# A table of distance to the site's neighbours, density of states near the Fermi level and change in volume per atom for point defects in crystals that contain nickel

The distance to the site's neighbours, density of states near the Fermi level and change in volume per atom shown below were not measured but calculated, with PBE in VASP, for 13 point defects in crystals that contain nickel.

```
crystal     crystal structure                                              defect  mean distance to neighbours (Å)  DOS within 0.4 eV of the Fermi level (states/eV per atom)  change in volume (%)
Co2NiCu3                P-3m1                                            12.5% Pd                            2.562                                                       0.88                  2.03
Ni4CuAgSn2               R-3m    25% Co, +1.6% biaxial strain in the (0001) plane                            2.813                                                       0.72                  0.00
Ti2NiPtSi4                 Pm                                              25% Bi                            2.943                                                       0.69                 12.69
Ni3S4                   Fd-3m                                            16.7% Ga                            2.409                                                       0.63                  4.16
FeNiB2                 Pmc2_1                                               25% S                            2.010                                                       0.62                 25.14
TiNiSi2                P4/mmm                          Co-doped, cell of 32 atoms                            2.608                                                       0.54                 -0.16
LaNiIrAs2              P4/nmm                          Cu-doped, cell of 30 atoms                            2.542                                                       0.50                  0.55
GaNi                CsCl type                          Cd-doped, cell of 32 atoms                            2.656                                                       0.48                  1.54
NiSi2                    R-3m       25% Sb, −2% biaxial strain in the (111) plane                            2.929                                                       0.38                 16.83
NiSi                     Pmmn  6.25% Zn, +0.75% biaxial strain in the (001) plane                            2.559                                                       0.36                  0.62
Co2NiSi6                P-3m1                                              25% Fe                            2.320                                                       0.32                  0.27
Al2NiCu                P4/mmm                                              25% Ga                            2.728                                                       0.24                  0.68
CoNi3Si8                Pm-3m                          Sn-doped, cell of 24 atoms                            2.468                                                       0.24                  3.75
```

Knowing the density of states near the Fermi level of a crystal in this table does not tell us much about its distance to the site's neighbours, since the two show no clear relation here.